Crystals of two elements: Fermi velocity and density of states near the Fermi level

For 9 crystals of two elements I calculated the Fermi velocity and density of states near the Fermi level with revPBE+SOC, using FLEUR MaX-R8.1, and collected the results below. All structures come from an earlier relaxation with PBE.

| crystal | mean Fermi velocity (×10⁵ m/s) | DOS within 0.2 eV of the Fermi level (states/eV per atom) |
|---|---|---|
| Cd2Pt (antifluorite) | 9.981 | 0.33 |
| Ga2Pt (antifluorite) | 9.466 | 0.41 |
| RuMo (P4/mmm) | 5.838 | 1.09 |
| TaRu (P4/mmm) | 4.712 | 1.01 |
| Al2Pt (antifluorite) | 9.483 | 0.39 |
| RuW (P4/mmm) | 5.778 | 1.01 |
| InNi (CsCl type) | 7.309 | 0.48 |
| PtSn2 (fluorite) | 8.375 | 0.36 |
| InAu (CsCl type) | 10.927 | 0.41 |

Density of states near the Fermi level and Fermi velocity tend to move in opposite directions here. The crystals with a higher density of states near the Fermi level mostly show a lower Fermi velocity. This does not hold for InAu and PtSn2, though: the density of states near the Fermi level of InAu is higher (0.41 states/eV per atom compared with 0.36 states/eV per atom), yet its Fermi velocity is higher than that of PtSn2 (10.927 ×10⁵ m/s compared with 8.375 ×10⁵ m/s).